Screening of crystals of space group Pm that contain platinum by net spin moment per atom and formation energy

Using GPAW with PBE, we computed the net spin moment per atom and formation energy for a set of 9 crystals of space group Pm that contain platinum, listed in the table that follows. The mean atomic mass listed for each crystal is fixed by its formula and is not an outcome of the calculations.

| crystal | net moment per atom (μB) | formation energy (eV/atom) | mean atomic mass (u) |
|---|---|---|---|
| VCoPt2Si4 | 0.2 | -0.486 | 76.55 |
| Co2Ni2PtSi3 | 0.2 | -0.292 | 64.32 |
| V2NiPt3Si2 | 0.1 | -0.466 | 100.25 |
| Fe4CoNi4Pt | 1.5 | -0.055 | 71.22 |
| Fe6Co2Ni3Pt | 1.8 | -0.053 | 68.67 |
| MnFe4Pd3Pt2 | 1.7 | -0.136 | 98.77 |
| Fe2Ni8PdPt | 1.0 | -0.057 | 73.56 |
| MnFe4Co3Pt2 | 2.0 | -0.091 | 84.53 |
| MnFe4Ni3Pt2 | 1.7 | -0.107 | 84.46 |

Among these crystals, MnFe4Co3Pt2 has the largest net spin moment per atom, at 2.0 μB, while V2NiPt3Si2 has the smallest net spin moment per atom, at 0.1 μB. Crystals with a larger net spin moment per atom mostly have a higher formation energy as well, though the trend is not strict. Not every crystal fits, though. MnFe4Pd3Pt2 has a net spin moment per atom of 1.7 μB against 1.0 μB for Fe2Ni8PdPt, but its formation energy, at -0.136 eV/atom, is lower than the -0.057 eV/atom of Fe2Ni8PdPt. We also see an exception in MnFe4Co3Pt2 compared with Fe4CoNi4Pt. At 2.0 μB, MnFe4Co3Pt2 has a larger net spin moment per atom than Fe4CoNi4Pt (1.5 μB), but a lower formation energy (-0.091 eV/atom against -0.055 eV/atom). The 6 crystals that contain iron have a mean net spin moment per atom of 1.6 μB, compared with 0.2 μB for the rest.